In this exercise we work with 11 crystals of four elements, whose minimum direct gaps were computed at the HSE06+D3(BJ)-ATM level in the unnamed plane-wave code. Before these calculations, all structures were relaxed with a different method, PBEsol. Mean atomic masses need no calculation of this kind, since they follow from the formula.

| crystal | mean atomic mass (u) | minimum direct gap (eV) |
|---|---|---|
| TiSiN2O (Cc) | 23.99 | 3.81 |
| Sc4AlInN6 (Pm) | 33.81 | 2.00 |
| Sc2GaInO6 (R3) | 37.04 | 5.58 |
| LuV4AgO12 (P-1) | 37.70 | 2.73 |
| Ba2CaTi3O9 (Cmmm) | 40.16 | 3.41 |
| ZrHfTi2O8 (Pmm2) | 41.12 | 3.74 |
| Sr2TiSnO6 (Pmm2) | 43.78 | 4.43 |
| Ba2TiSnO6 (Amm2) | 53.72 | 4.31 |
| RbNaBi2F8 (P2/m) | 56.53 | 6.05 |
| Ba3In2O5F2 (I4/mmm) | 63.30 | 4.43 |
| CsRbBi2F8 (P2/m) | 65.69 | 6.09 |

Reading down the column, CsRbBi2F8 has the largest minimum direct gap, 6.09 eV, and Sc4AlInN6 the smallest, 2.00 eV. If the rows are compared pairwise, the one with the higher mean atomic mass usually also has the larger minimum direct gap. Compare LuV4AgO12 with TiSiN2O. With 37.70 u against 23.99 u, LuV4AgO12 has the higher mean atomic mass, and still its minimum direct gap is smaller: 2.73 eV against 3.81 eV. Likewise, compare ZrHfTi2O8 with Sc2GaInO6. The mean atomic mass of ZrHfTi2O8 is higher (41.12 u versus 37.04 u), and still its minimum direct gap of 3.74 eV is smaller than that of Sc2GaInO6, which is 5.58 eV.